This table gives calculated values of the band gap and ionisation energy for 10 films with (11-20) faces. The calculations used PBE+D3(BJ) as implemented in SIESTA. Structural relaxation was done beforehand with r2SCAN, a different method from that of the calculations themselves.

| crystal | crystal structure | film | band gap (eV) | ionisation energy (eV) |
|---|---|---|---|---|
| In3AsP2(11-20) | P3m1 | 6.4 Å | 0.7 | 5.001 |
| GaAlAs2(11-20) | R3m | 8.1 Å | 1.2 | 5.061 |
| InB3Sb2P2(11-20) | R3m | 7.4 Å | 0.6 | 4.881 |
| CaAgAs(11-20) | P6_3/mmc | 4.4 Å | 0.7 | 3.728 |
| CaSb2O6(11-20) | P-31m | 10.6 Å | 1.9 | 6.932 |
| CaClF(11-20) | P6_3/mmc | 3.9 Å | 5.5 | 7.863 |
| CsCd4P3(11-20) | R-3m | 8.7 Å | 0.7 | 3.752 |
| MgZnSe2(11-20) | P3m1 | 6.2 Å | 2.8 | 5.981 |
| NaBiS2(11-20) | R-3m | 16.3 Å | 1.6 | 4.601 |
| Al2AsP(11-20) | R3m | 3.9 Å | 2.2 | 5.685 |

Of the crystals in the table, CaClF(11-20) has the largest band gap at 5.5 eV, and InB3Sb2P2(11-20) has the smallest, at 0.6 eV. As a rule, the crystals with the larger band gap are also those whose ionisation energy is higher. CaAgAs(11-20) and InB3Sb2P2(11-20) go against this tendency. The band gap of CaAgAs(11-20) is larger (0.7 eV against 0.6 eV), while its ionisation energy is lower: 3.728 eV against 4.881 eV. Grouping the table shows a mean band gap of 2.7 eV among the 3 crystals that contain calcium and of 1.4 eV among the remainder.